The table lists the volume per atom and formation energy of 7 crystals of the CsCl type, calculated with PBEsol+SOC in the unnamed code.

| crystal | volume per atom (Å³) | formation energy (eV/atom) |
|---|---|---|
| ThP | 21.557 | -1.24 |
| ThAs | 23.359 | -1.14 |
| ThSb | 27.582 | -0.85 |
| ThBi | 29.196 | -0.58 |
| ThSn | 27.924 | -0.46 |
| TlAs | 23.067 | 0.32 |
| TlP | 21.130 | 0.55 |

The calculated formation energy was highest for TlP (0.55 eV/atom) and lowest for ThP (-1.24 eV/atom). No clear relation between formation energy and volume per atom was seen in this table. For ThP -1.24 eV/atom, ThAs -1.14 eV/atom, ThSb -0.85 eV/atom, ThBi -0.58 eV/atom, in which one element moved down its group, the formation energy went up at every step.